Calculated density and Poisson's ratio of crystals that contain chromium

The table lists the density and Poisson's ratio of 11 crystals that contain chromium, which I calculated with MACE-MPA-0 in MACE.

| crystal | density (g/cm³) | Poisson's ratio |
|---|---|---|
| CrN (I4/mmm) | 6.333 | 0.38 |
| ZrCrMoN3 (P3m1) | 7.513 | 0.35 |
| Sr2CrMoO8 (I-4m2) | 3.685 | 0.35 |
| TaCr (Cmmm) | 12.894 | 0.33 |
| HfCr3N4 (Pm-3m) | 8.328 | 0.33 |
| TaNbCr2O8 (Imm2) | 6.184 | 0.32 |
| MnCrSe2 (Imm2) | 5.663 | 0.31 |
| MgCr4Te8 (R-3m) | 5.823 | 0.30 |
| ZrCrN2 (P4/mmm) | 6.622 | 0.30 |
| CrCoAs2 (Pmc2_1) | 7.595 | 0.25 |
| Na2CrInO4 (C2/m) | 4.817 | 0.24 |

The highest Poisson's ratio I found is that of CrN (0.38). The lowest Poisson's ratio is that of Na2CrInO4 (0.24). Knowing the density of a crystal here says little about its Poisson's ratio. ZrCrMoN3 and CrCoAs2 are almost equal in density, at 7.513 g/cm³ and 7.595 g/cm³. Their Poisson's ratios, 0.35 and 0.25, are clearly apart. Taking the 4 crystals that contain nitrogen separately, I get a mean Poisson's ratio of 0.34. The other crystals average 0.30.